For 10 crystals with the zinc-blende structure, the mean nearest-neighbour distance and density were calculated with PBEsol, using VASP, and the results are collected in the following table. The mean atomic mass is not a result of the calculations but follows directly from the chemical formula.

```
crystal  mean atomic mass (u)  mean nearest-neighbour distance (Å)  density (g/cm³)
KC                       25.6                                2.784            1.278
CaSe                     59.5                                2.819            2.867
BP                       20.9                                1.958            3.003
NiSi                     43.4                                2.202            4.383
ZrS                      61.6                                2.462            4.455
BaO                      76.7                                2.537            5.063
FeGe                     64.2                                2.300            5.697
LuS                     103.5                                2.550            6.730
AgO                      61.9                                2.142            6.795
HgO                     108.3                                2.258           10.140
```

Crystals with a higher density are generally found to have a higher mean atomic mass as well, although the trend is not followed in every case. The trend does not hold for AgO and BaO: although AgO has the higher density of the two (6.795 g/cm³ against 5.063 g/cm³), its mean atomic mass of 61.9 u is lower than the 76.7 u of BaO. It may be asked why BaO is less dense than AgO despite its heavier atoms. The answer lies in the volume per atom, which is 25.1 Å³ for BaO and 15.1 Å³ for AgO. Density being mass per volume, the larger volume decides the comparison. The crystals LuS and AgO have nearly the same density (6.730 g/cm³ and 6.795 g/cm³), yet their values of mean atomic mass differ clearly: 103.5 u against 61.9 u. Of the crystals listed, HgO has the highest density (10.140 g/cm³), while KC has the lowest density (1.278 g/cm³).